### Mean nearest-neighbour distance and density of crystals that contain iron

The rows hold 16 crystals that contain iron. Their mean nearest-neighbour distance and density are calculated values, obtained with r2SCAN in VASP 6.6.1. Mean atomic mass comes from the formula alone, not from the calculations.

```
crystal,structure,mean nearest-neighbour distance (Å),mean atomic mass (u),density (g/cm³)
FeAu3,Cu3Au type,2.86,161.69,16.19
FeNi2Pt,Pm,2.56,92.08,12.48
Zr6FeTeS,P-6,2.70,84.76,7.14
Nb8FeCoSi2,P422,2.56,76.18,7.94
FeNi6Sn,P4/mmm,2.50,65.84,9.31
Mg2FeBr6,Fm-3m,2.71,64.88,4.00
V2FeMo,Heusler,2.56,63.42,8.17
MnFeBi2O6,R-3,2.04,62.47,8.69
Fe7Ru,P-6m2,2.40,61.50,9.82
CsLaTaFeO6,F-43m,2.18,60.46,7.58
Y3Sc3FeP2,Amm2,2.76,57.71,4.53
FeSi,CsCl type,2.36,41.97,6.86
Fe2B,I4/mcm,2.15,40.83,7.41
FeS2,Pa-3,2.18,39.99,5.05
FeF3,ReO3 type,1.93,28.21,3.26
AlFeO3,R3c,1.89,26.16,4.69
```

Sort the rows by mean nearest-neighbour distance, and the mean atomic mass mostly rises along with it. Y3Sc3FeP2 and FeNi6Sn go against this. Y3Sc3FeP2 has the larger mean nearest-neighbour distance (2.76 Å against 2.50 Å) but the lower mean atomic mass (57.71 u against 65.84 u). At the top for mean nearest-neighbour distance stands FeAu3, with 2.86 Å. At the bottom stands AlFeO3, with 1.89 Å.